**Calculated minimum optical phonon frequency, Debye temperature, Young's modulus and mean nearest-neighbour distance of crystals of four elements**

In the following table I have gathered the minimum optical phonon frequency, Debye temperature, Young's modulus and mean nearest-neighbour distance of 11 crystals of four elements, which were obtained from CHGNet 0.3.0 calculations carried out in the chgnet package.

```
crystal             min. optical phonon at Γ (cm⁻¹)  elastic Debye temperature (K)  Young's modulus (GPa)  mean nearest-neighbour distance (Å)
MgZnW2O8 (P2)                                  74.2                         342.65                 101.37                                1.919
K4HfCO6 (Imm2)                                 48.8                         237.41                  31.59                                1.966
K4ZrCO6 (Imm2)                                 51.9                         260.98                  30.46                                1.978
MgZnCd2O4 (R3m)                                37.9                         293.76                  67.69                                2.052
ZnSnPF (P4/mmm)                              -257.1                         247.87                  54.49                                2.365
CdCo4HgO8 (F-43m)                              56.4                         234.01                  48.56                                1.988
FeRuBi2O6 (R3)                                 66.8                         228.72                  59.97                                2.112
Sr2NbSnO6 (P4/mmm)                            -95.0                         440.35                 154.73                                2.217
NbVIn2O8 (P2)                                  93.2                         327.33                  79.58                                1.929
NaHf2FeO6 (Amm2)                               81.0                         389.76                 133.04                                2.016
MgCdCo4O6 (P3m1)                               31.0                         279.45                  53.26                                2.006
```

Of all the crystals in the table, Sr2NbSnO6 has the highest Debye temperature at 440.35 K, while FeRuBi2O6 has the lowest Debye temperature at 228.72 K. Crystals with a higher Debye temperature tend to have a higher Young's modulus as well, although this is a general tendency and not a strict rule. Not all crystals fit this pattern, as the case of K4ZrCO6 and FeRuBi2O6 shows: the Debye temperature of K4ZrCO6 is higher (260.98 K against 228.72 K), while its Young's modulus is lower (30.46 GPa against 59.97 GPa). Following the usual convention, imaginary phonon frequencies are listed in the table as negative values, and any such value shows that the structure is unstable in this form.